Table of density and density of states near the Fermi level for crystals that contain selenium

Calculations with PBE+D4 in CP2K gave the density and density of states near the Fermi level of 10 crystals that contain selenium. These values are collected in the table.

| crystal | structure | density (g/cm³) | DOS within 0.2 eV of the Fermi level (states/eV per atom) |
|---|---|---|---|
| AgSe | zinc blende | 6.051 | 0.896 |
| CuSe | zinc blende | 5.826 | 0.811 |
| BiSe3 | R3m | 7.332 | 0.715 |
| AuSe | wurtzite | 9.153 | 0.713 |
| AuSe | NiAs type | 11.012 | 0.640 |
| TeSe | P4/mmm | 6.375 | 0.525 |
| AuSe3 | P4/mmm | 8.355 | 0.440 |
| AgSe3 | P4/mmm | 6.622 | 0.434 |
| CuSe | P4_2/mmc | 5.678 | 0.346 |
| GaSbTeSe2 | R3m | 6.258 | 0.165 |

The density of states near the Fermi level is highest for AgSe and lowest for GaSbTeSe2. The values are 0.896 states/eV per atom and 0.165 states/eV per atom. No clear trend links the density of states near the Fermi level to the density in these crystals. The density is almost equal for TeSe (6.375 g/cm³) and GaSbTeSe2 (6.258 g/cm³). The density of states near the Fermi level is not: 0.525 states/eV per atom for TeSe, 0.165 states/eV per atom for GaSbTeSe2.